MACE was used with MACE-MPA-0 for all entries. The table holds surface energy and mean nearest-neighbour distance. It covers 10 films with (10-10) faces.

```
crystal          crystal structure    film  surface energy (J/m²)  mean nearest-neighbour distance (Å)
CsCaBr3(10-10)            P6_3/mmc   6.7 Å                    0.1                               3.0625
BaCu(10-10)               P6_3/mmc  11.6 Å                    0.5                               2.8802
TiCrSe2(10-10)               P-3m1   9.5 Å                    0.5                               2.5638
YMgAg(10-10)                 P-62m  13.1 Å                    1.0                               2.9277
Co2NiSi6(10-10)              P-3m1  13.0 Å                    1.6                               2.2897
AlN(10-10)                wurtzite  13.5 Å                    2.0                               1.8669
TaNbN2(10-10)                P-3m1  10.0 Å                    2.0                               2.1580
Ta2NbC3(10-10)               P-3m1   5.4 Å                    3.0                               2.0640
TiCrC2(10-10)                 R-3m   5.1 Å                    3.2                               1.9160
ZrTaC2(10-10)                 R-3m   4.7 Å                    3.5                               2.0986
```

ZrTaC2(10-10) has the highest surface energy in the table, at 3.5 J/m². CsCaBr3(10-10) has the lowest, at 0.1 J/m². There is an inverse trend here. Where the surface energy is higher, the mean nearest-neighbour distance is mostly smaller.

Not every pair fits. ZrTaC2(10-10) has the higher surface energy, 3.5 J/m² compared with 2.0 J/m² for AlN(10-10). Its mean nearest-neighbour distance, 2.0986 Å, is larger than the 1.8669 Å of AlN(10-10). Consider the crystals that contain carbon. There are 3 of them. On average their surface energy is 3.2 J/m², against 1.1 J/m² for the others.